Below are 18 crystals of three elements with their maximum zone-centre phonon frequency without LO shift and effective electron mass. Every value comes from an r2SCAN+D3(BJ) calculation in the unnamed plane-wave code.

| crystal | structure | max. phonon at Γ, no LO shift (cm⁻¹) | electron mass (mₑ) |
|---|---|---|---|
| H6Se4C13 | P-1 | 3236.57 | 4.4 |
| TiGeO4 | P6_3mc | 1058.02 | 4.2 |
| H2C7S6 | P-1 | 3177.37 | 2.5 |
| H4C8N | P-1 | 3207.10 | 2.1 |
| La2ReO5 | P4/n | 763.99 | 1.2 |
| CdH6C2 | P2_1/c | 3129.09 | 1.0 |
| KNbO3 | R3m | 588.13 | 0.7 |
| MoTeSe | P-6m2 | 342.05 | 0.6 |
| ZrSiC2 | P6_3mc | 828.92 | 0.5 |
| GeSiC2 | P-6m2 | 940.51 | 0.5 |
| WTeSe | P-6m2 | 297.57 | 0.4 |
| ZrGeO4 | Cmmm | 813.59 | 0.4 |
| HfGeO4 | Cmmm | 827.88 | 0.4 |
| Si3SnO8 | Immm | 954.07 | 0.4 |
| YTlO3 | R32 | 563.55 | 0.3 |
| InSbSe3 | R3m | 211.17 | 0.2 |
| Bi4TeSe5 | Cm | 177.18 | 0.1 |
| BiSbTe3 | P2/m | 161.79 | 0.1 |

In general, the maximum zone-centre phonon frequency without LO shift is higher where the effective electron mass is larger, though not in every case. KNbO3 and Si3SnO8 go against the tendency. With 0.7 mₑ against 0.4 mₑ, the effective electron mass of KNbO3 is larger, while its maximum zone-centre phonon frequency without LO shift, 588.13 cm⁻¹, is lower than that of Si3SnO8, 954.07 cm⁻¹. The 4 crystals that contain hydrogen have a mean effective electron mass of 2.5 mₑ, the others one of 0.7 mₑ.